Table of birefringence, volume per atom and minimum direct gap for crystals of three elements

Below are the birefringence, volume per atom and minimum direct gap of 8 crystals of three elements, all calculated with LDA in Quantum ESPRESSO 7.5.

```json
[
  {"crystal": "Mg3ZnO4 (P4/mmm)", "birefringence, extraordinary less ordinary index": -0.0262, "volume per atom (Å³)": 9.1, "minimum direct gap (eV)": 3.870},
  {"crystal": "CsICl2 (R-3m)", "birefringence, extraordinary less ordinary index": 0.5105, "volume per atom (Å³)": 31.2, "minimum direct gap (eV)": 2.382},
  {"crystal": "KNaH2 (P4/mmm)", "birefringence, extraordinary less ordinary index": -0.0139, "volume per atom (Å³)": 17.1, "minimum direct gap (eV)": 2.380},
  {"crystal": "MgZnO2 (P-4m2)", "birefringence, extraordinary less ordinary index": -0.0285, "volume per atom (Å³)": 11.4, "minimum direct gap (eV)": 2.045},
  {"crystal": "LiZnP (half-Heusler)", "birefringence, extraordinary less ordinary index": 0.0000, "volume per atom (Å³)": 14.6, "minimum direct gap (eV)": 1.761},
  {"crystal": "Zn4Te3Se (P-43m)", "birefringence, extraordinary less ordinary index": 0.0000, "volume per atom (Å³)": 25.6, "minimum direct gap (eV)": 1.010},
  {"crystal": "LiZnAs (half-Heusler)", "birefringence, extraordinary less ordinary index": 0.0000, "volume per atom (Å³)": 16.2, "minimum direct gap (eV)": 0.761},
  {"crystal": "BaZrS3 (cubic perovskite)", "birefringence, extraordinary less ordinary index": 0.0000, "volume per atom (Å³)": 24.1, "minimum direct gap (eV)": 0.638}
]
```

In terms of birefringence, the range runs from -0.0285 for MgZnO2 up to 0.5105 for CsICl2. There is a tendency for a larger volume per atom to come with a higher birefringence. KNaH2 doesn't follow this. Its volume per atom is larger than that of LiZnP (17.1 Å³ against 14.6 Å³), yet its birefringence, -0.0139, is lower than the 0.0000 of LiZnP. On average, the birefringence is -0.0109 for the 5 crystals that contain zinc and 0.1655 for the others.